## Crystals of space group P3m1 that contain antimony: formation energy, lattice parameter a and bulk modulus

Here 10 crystals of space group P3m1 that contain antimony are set side by side by their formation energy, lattice parameter a and bulk modulus. Every value was computed with PBEsol using the unnamed plane-wave code.

| crystal | formation energy (eV/atom) | a (Å) | bulk modulus (GPa) |
|---|---|---|---|
| In3Sb2As | −0.08 | 4.50 | 45.8 |
| Ga3InSb4 | −0.08 | 4.38 | 47.9 |
| In2SbAs | −0.11 | 4.46 | 47.9 |
| Al3GaIn2Sb6 | −0.08 | 4.42 | 48.6 |
| Al2SbAs | −0.24 | 4.18 | 60.8 |
| Al6Sb3As2P | −0.25 | 4.16 | 62.7 |
| Ga4SbAs2P | −0.24 | 4.03 | 65.5 |
| Al6SbAs5 | −0.36 | 4.07 | 68.1 |
| AgPdSnSb | −0.26 | 4.22 | 89.3 |
| CuPdSnSb | −0.28 | 4.11 | 105.6 |

The lattice parameter a spans a range from 4.03 Å for Ga4SbAs2P up to 4.50 Å for In3Sb2As. Broadly speaking, a higher bulk modulus goes hand in hand with a smaller lattice parameter a in this table. AgPdSnSb and Al6Sb3As2P go against the tendency: AgPdSnSb has the higher bulk modulus of the two (89.3 GPa against 62.7 GPa), while its lattice parameter a is larger (4.22 Å against 4.16 Å). The 4 crystals in the table that contain indium have a mean lattice parameter a of 4.44 Å, compared with 4.13 Å for the rest.